Computed values of shear modulus, Debye temperature, bulk modulus and elastic constant C11 across crystals that contain aluminium

Listed below are 13 crystals that contain aluminium together with their shear modulus, Debye temperature, bulk modulus and elastic constant C11. Each value is the result of a PBEsol calculation performed in SIESTA.

```
crystal                shear modulus (GPa)  elastic Debye temperature (K)  bulk modulus (GPa)  C11 (GPa)
AlPSe4 (I-4)                          14.7                          213.6               23.20       40.3
NaMg2AlTe4 (I-42m)                     8.4                          155.6               31.09       47.1
InAlSb2 (P-4m2)                       24.9                          233.6               48.39       86.6
Li2AlPd (F-43m)                       32.9                          378.6               70.35       91.0
AlGa2Sb3 (I-4m2)                      30.8                          265.4               52.80       99.6
Al3CuAs2Te2 (P-4m2)                   30.3                          293.5               64.32      112.6
Li2AlRu (F-43m)                       41.6                          429.8               90.04      115.5
AlGa2SbP2 (P3m1)                      38.5                          352.4               70.04      125.4
AlP (R-3m)                            41.2                          510.6               76.97      138.1
Al3AsP2 (P3m1)                        43.3                          468.1               79.27      145.3
HfAlCu (half-Heusler)                 69.7                          365.1              129.79      228.9
AlRu (CsCl type)                     115.4                          531.7              216.58      335.3
AlInO3 (R-3c)                         93.0                          593.0              199.38      346.9
```

As a rule, the crystals whose bulk modulus is higher are also those whose Debye temperature is higher. The tendency is not without exceptions. Not every pair follows the trend, however. HfAlCu has a higher bulk modulus than AlP, with 129.79 GPa compared with 76.97 GPa, but its Debye temperature of 365.1 K is lower than the 510.6 K of AlP. Of the crystals in the table, AlInO3 has the highest Debye temperature at 593.0 K, and NaMg2AlTe4 the lowest at 155.6 K.